**Computed volume per atom and density of states at the Fermi level of crystals that contain vanadium**

The table lists volume per atom and density of states at the Fermi level for 11 crystals that contain vanadium. All values were calculated with PBE in Quantum ESPRESSO.

| crystal | volume per atom (Å³) | DOS at the Fermi level (states/eV per atom) |
|---|---|---|
| V3Ga (Pm-3n) | 13.703 | 2.16 |
| VN (rock salt) | 8.719 | 0.93 |
| TiVSi2 (Cmmm) | 13.803 | 0.66 |
| NbVSi2 (Cmmm) | 14.484 | 0.66 |
| VRuO4 (Cmmm) | 10.231 | 0.64 |
| VSiC2 (P-4m2) | 11.175 | 0.57 |
| HfVSi2 (Cmmm) | 15.274 | 0.53 |
| NbVO4 (Cmmm) | 11.149 | 0.53 |
| VN (wurtzite) | 10.706 | 0.49 |
| NbVN2 (P-6m2) | 9.840 | 0.30 |
| BiVO4 (P-4m2) | 12.351 | 0.17 |

Of the crystals in the table, V3Ga has the highest density of states at the Fermi level, at 2.16 states/eV per atom. The lowest density of states at the Fermi level belongs to BiVO4, at 0.17 states/eV per atom. No clear link between the density of states at the Fermi level and the volume per atom appears in these data.

With PBE, calculated volumes are usually slightly larger than experiment. This makes the densities slightly too low.